### Computed mean nearest-neighbour distance, work function and band gap for a set of films that contain phosphorus

Using PBEsol calculations run in VASP 6.6.1, the mean nearest-neighbour distance, work function and band gap were determined for 10 films that contain phosphorus. The results are shown below.

| crystal | crystal structure | film | mean nearest-neighbour distance (Å) | work function (eV) | band gap (eV) |
|---|---|---|---|---|---|
| GaP(001) | rock salt | 10.2 Å | 2.473 | 4.7 | 0.000 |
| SrSnP(100) | – | 9 Å, Sn at the surface | 2.622 | 3.4 | 0.000 |
| Al3SbP2(110) | – | 12 Å, Sb at the surface | 2.388 | 4.4 | 0.000 |
| Ta2AsP(010) | Imm2 | 5.1 Å | 2.506 | 4.6 | 0.000 |
| SnP(110) | I4mm | 5.4 Å | 2.637 | 4.6 | 0.000 |
| GdP(001) | – | 8 Å, Gd at the surface | 2.791 | 3.9 | 0.000 |
| ZnSiP2(11-20) | P3m1 | 5.6 Å | 2.227 | 5.5 | 0.000 |
| Sr3CaZn2P3Br3(110) | – | 9 Å, Zn at the surface | 2.925 | 4.1 | 0.000 |
| B7As5P2(110) | – | 12 Å, P at the surface | 2.016 | 5.2 | 0.000 |
| TaP(110) | I4_1md | 7.0 Å | 2.443 | 4.2 | 0.000 |

Of the crystals listed, Sr3CaZn2P3Br3(110) has the largest mean nearest-neighbour distance (2.925 Å), while the smallest mean nearest-neighbour distance belongs to B7As5P2(110) (2.016 Å). In these crystals, a larger work function generally goes along with a smaller mean nearest-neighbour distance. The trend does not hold for every pair. For SnP(110) the work function is 4.6 eV, larger than the 4.2 eV of TaP(110), but the mean nearest-neighbour distance of SnP(110) is 2.637 Å, which is larger than the 2.443 Å found for TaP(110).